The table below lists the minimum direct gaps of 7 crystals of space group R-3c, which I calculated with r2SCAN in GPAW. The column with the mean atomic mass is determined by the formula of each crystal rather than by the calculations.

```
crystal  minimum direct gap (eV)  mean atomic mass (u)
InBr3                      1.547                    89
LaCrO3                     2.465                    48
YScO3                      4.418                    36
MgGeO3                     3.246                    29
FeBO3                      1.786                    23
MgSiO3                     4.733                    20
MgCO3                      6.350                    17
```

Crystals with a higher mean atomic mass tend to have a smaller minimum direct gap, although the trend is not without exceptions. For YScO3 and FeBO3, the trend is reversed: YScO3 has the higher mean atomic mass of the two (36 u and 23 u), but the minimum direct gap of YScO3 (4.418 eV) is larger than that of FeBO3 (1.786 eV). The mean minimum direct gap is 4.776 eV among the 3 crystals that contain magnesium and 2.554 eV among the others.